**Minimum direct gap, electron affinity and surface energy of films with (11-20) faces**

For 7 films with (11-20) faces we calculated the minimum direct gap, electron affinity and surface energy with PBE in SIESTA, and the results are gathered in the table below.

\begin{tabular}{lrrrrr}
\hline
crystal & crystal structure & film & minimum direct gap (eV) & electron affinity (eV) & surface energy (J/m²) \\
\hline
La3LuO6(11-20) & P3m1 & 7.7 Å & 3.21 & 0.63 & 1.02 \\
Cs4PBr(11-20) & R-3m & 12.5 Å & 0.19 & 0.74 & 0.18 \\
Mg4CdS5(11-20) & R3m & 6.1 Å & 2.78 & 3.02 & 0.61 \\
Ga2AsN(11-20) & P3m1 & 3.6 Å & 2.05 & 3.08 & 0.08 \\
MgZn3Te2S2(11-20) & P3m1 & 10.4 Å & 1.93 & 3.35 & 0.27 \\
Al2O3(11-20) & R3m & 7.6 Å & 3.22 & 3.62 & 1.72 \\
InBP2(11-20) & P3m1 & 7.2 Å & 1.05 & 4.09 & 0.06 \\
\hline
\end{tabular}

As a rule of thumb for this table, a higher surface energy goes along with a larger minimum direct gap, though not in every case. One exception to this is Cs4PBr(11-20), which has a higher surface energy than Ga2AsN(11-20) (0.18 J/m² against 0.08 J/m²), yet its minimum direct gap of 0.19 eV is smaller than the 2.05 eV of Ga2AsN(11-20). The minimum direct gap ranges from 0.19 eV for Cs4PBr(11-20) up to 3.22 eV for Al2O3(11-20).